### Computed minimum direct gap and volume per atom of crystals that contain yttrium

Listed here are 15 crystals that contain yttrium with their minimum direct gap and volume per atom. These are calculated values, obtained with LAK in VASP, not measurements. The mean atomic mass needs no calculation of this kind, since it is fixed by the formula of each crystal.

```json
[
  {"crystal": "YAgSO (I-4m2)", "minimum direct gap (eV)": 2.109, "volume per atom (Å³)": 19.0, "mean atomic mass (u)": 61},
  {"crystal": "Ba3Y2O5F2 (I4/mmm)", "minimum direct gap (eV)": 3.925, "volume per atom (Å³)": 18.5, "mean atomic mass (u)": 59},
  {"crystal": "Y2SeO2 (P-3m1)", "minimum direct gap (eV)": 3.145, "volume per atom (Å³)": 17.8, "mean atomic mass (u)": 58},
  {"crystal": "LaYIn2O6 (P3m1)", "minimum direct gap (eV)": 2.092, "volume per atom (Å³)": 14.0, "mean atomic mass (u)": 55},
  {"crystal": "YAlIn2N4 (Cm)", "minimum direct gap (eV)": 1.598, "volume per atom (Å³)": 15.2, "mean atomic mass (u)": 50},
  {"crystal": "YScInN3 (P3m1)", "minimum direct gap (eV)": 2.577, "volume per atom (Å³)": 13.2, "mean atomic mass (u)": 48},
  {"crystal": "YSc2In2N5 (R3m)", "minimum direct gap (eV)": 2.289, "volume per atom (Å³)": 12.9, "mean atomic mass (u)": 48},
  {"crystal": "Y2O3 (P6/mmm)", "minimum direct gap (eV)": 2.507, "volume per atom (Å³)": 19.0, "mean atomic mass (u)": 45},
  {"crystal": "Y2O3 (P-3m1)", "minimum direct gap (eV)": 5.173, "volume per atom (Å³)": 13.9, "mean atomic mass (u)": 45},
  {"crystal": "YSc2InN4 (P2/m)", "minimum direct gap (eV)": 1.437, "volume per atom (Å³)": 12.9, "mean atomic mass (u)": 44},
  {"crystal": "Y3Al2InN6 (P31m)", "minimum direct gap (eV)": 1.870, "volume per atom (Å³)": 15.3, "mean atomic mass (u)": 43},
  {"crystal": "YSc2Ga2N5 (R3m)", "minimum direct gap (eV)": 2.030, "volume per atom (Å³)": 11.5, "mean atomic mass (u)": 39},
  {"crystal": "YAlN2 (P3m1)", "minimum direct gap (eV)": 3.125, "volume per atom (Å³)": 14.5, "mean atomic mass (u)": 36},
  {"crystal": "YScAl2O6 (P-3m1)", "minimum direct gap (eV)": 5.150, "volume per atom (Å³)": 11.2, "mean atomic mass (u)": 28},
  {"crystal": "LuYH6O6 (P-6)", "minimum direct gap (eV)": 4.168, "volume per atom (Å³)": 8.6, "mean atomic mass (u)": 26}
]
```

The volume per atom and the mean atomic mass tend to go together here. Where the volume per atom is larger, the mean atomic mass is mostly higher as well. Compare Y2O3 (P6/mmm) with LaYIn2O6: the volume per atom of Y2O3 (P6/mmm) is larger (19.0 Å³ against 14.0 Å³), while its mean atomic mass is lower (45 u against 55 u). This runs against the tendency. A mean volume per atom of 12.3 Å³ is found for the 5 crystals that contain scandium, against 15.6 Å³ for all other crystals in the table.